The following data cover 7 point defects in crystals that contain selenium. Their outward shift of the neighbours and maximum shift of a host atom were calculated with PET-OMAD-S+D3(BJ), using UPET.

```
crystal     crystal structure                                                                                defect  mean outward shift of neighbours (Å)  max. shift of a host atom (Å)
WMoSeS3                  P3m1                                      Se-on-S antisite (site 2 of 3), cell of 24 atoms                                   0.0                            0.0
W2SeS3                   P3m1                                      Se-on-S antisite (site 2 of 3), cell of 24 atoms                                   0.0                            0.0
ZrSe2                  Pca2_1                                                          Zr vacancy, cell of 23 atoms                                   0.1                            0.6
BiSb3Te5Se                 Cm                                     Sb-on-Te antisite (site 2 of 5), cell of 30 atoms                                  -0.1                            0.1
InAgSe2                 I-42d                                                   In-on-Ag antisite, cell of 32 atoms                                   0.1                            0.2
InSe                      R3m  Se vacancy (site 1 of 2), −0.5% biaxial strain in the (0001) plane, cell of 27 atoms                                  -0.4                            0.4
Zn2HgTe2Se                 Cm        Se-on-Hg antisite, +4.5% biaxial strain in the (10-10) plane, cell of 24 atoms                                   0.0                            0.3
```

Judged from this table, maximum shift of a host atom and outward shift of the neighbours are not related in any obvious manner.